Computed density and volume per atom of crystals that contain germanium

Below are the density and volume per atom of 13 crystals that contain germanium. None of these numbers are measured. They come from r2SCAN calculations done in VASP. The mean atomic mass column comes from the chemical formula alone, not from the calculations.

```
crystal       structure  mean atomic mass (u)  density (g/cm³)  volume per atom (Å³)
HfSi2GeTe8         P3m1                   111            2.781                 66.09
HfSi2GeS8          P3m1                    47            1.881                 41.48
Ge3Sn5               Cm                   101            5.548                 30.36
BaGe2Pb            C2/m                   122            7.128                 28.53
SiGe3              R-3m                    61            4.613                 22.14
Ge7C               P3m1                    65            5.371                 20.11
SiGe2C           Pmn2_1                    46            5.090                 15.12
Ta2Mo2Si5Ge3       Amm2                    76            8.659                 14.58
NiPd5Si2Ge         Amm2                    80            9.479                 14.01
LuYGe2O7             C2                    47            5.676                 13.86
Ni8SiGe3           Imm2                    60            8.748                 11.32
ZrHfGe2O8          P422                    45            7.343                 10.23
Ge3SnO8              P2                    39            6.517                  9.87
```

The highest density in the table belongs to NiPd5Si2Ge (9.479 g/cm³), and the lowest to HfSi2GeS8 (1.881 g/cm³). In most cases, a crystal whose density is higher has a volume per atom that is smaller. An example that does not fit is NiPd5Si2Ge against Ge3SnO8: 9.479 g/cm³ against 6.517 g/cm³ in density, but 14.01 Å³ against 9.87 Å³ in volume per atom, so the volume per atom of NiPd5Si2Ge is larger. NiPd5Si2Ge has the larger volume per atom, yet it is the denser of the two. The reason is that its atoms are heavier on average: 80 u against 39 u for Ge3SnO8. Density is mean atomic mass over volume per atom, so the heavier atoms more than make up for the extra room. Another exception shows up when BaGe2Pb is compared with SiGe2C. The density of BaGe2Pb is higher, 7.128 g/cm³ against 5.090 g/cm³, yet its volume per atom is larger: 28.53 Å³ for BaGe2Pb and 15.12 Å³ for SiGe2C. BaGe2Pb is the denser crystal even though each of its atoms occupies more space than in SiGe2C. Its atoms are simply heavier, at 122 u on average against 46 u. Because density is mean atomic mass over volume per atom, this is enough to put BaGe2Pb ahead.

Some of these crystals exist only on paper, and calculations like these do not show whether all of them can be made.